Calculated mean nearest-neighbour distance and density for crystals of space group Amm2

For 14 crystals of space group Amm2, the mean nearest-neighbour distance and density were calculated with PBE in GPAW, and the results are collected below. The mean atomic mass needs no calculation of the crystal, since it follows from the formula alone.

| crystal | mean nearest-neighbour distance (Å) | density (g/cm³) | mean atomic mass (u) |
|---|---|---|---|
| Ga3InSb3As | 2.619 | 5.3 | 96 |
| Ga3InSb2As2 | 2.593 | 5.3 | 90 |
| CaSnSeO2 | 2.348 | 5.0 | 54 |
| WMoSi3Ge | 2.624 | 8.6 | 73 |
| SrTaSi2Sn2 | 2.787 | 6.6 | 94 |
| Si5Sn | 2.400 | 3.2 | 43 |
| Hg4SeS3 | 2.613 | 7.2 | 122 |
| KLaTi2O6 | 2.072 | 5.0 | 37 |
| CaZn3O4 | 2.007 | 4.4 | 38 |
| V2SiGe3 | 2.634 | 6.7 | 58 |
| AlInCu | 2.665 | 6.4 | 68 |
| Hf3P2SeS2 | 2.571 | 7.7 | 93 |
| NaNbO3 | 2.001 | 4.3 | 33 |
| Zn3BeTe4 | 2.566 | 5.4 | 89 |

Of the crystals in the table, SrTaSi2Sn2 has the largest mean nearest-neighbour distance, at 2.787 Å, while NaNbO3 has the smallest, at 2.001 Å. Crystals with a higher density tend to have a larger mean nearest-neighbour distance as well. One exception is Hf3P2SeS2, which has a higher density than AlInCu (7.7 g/cm³ against 6.4 g/cm³) but a smaller mean nearest-neighbour distance (2.571 Å against 2.665 Å). The comparison of WMoSi3Ge and SrTaSi2Sn2 gives one more exception, because WMoSi3Ge has the higher density (8.6 g/cm³ against 6.6 g/cm³) and still a mean nearest-neighbour distance that is smaller, namely 2.624 Å for WMoSi3Ge compared with 2.787 Å for SrTaSi2Sn2.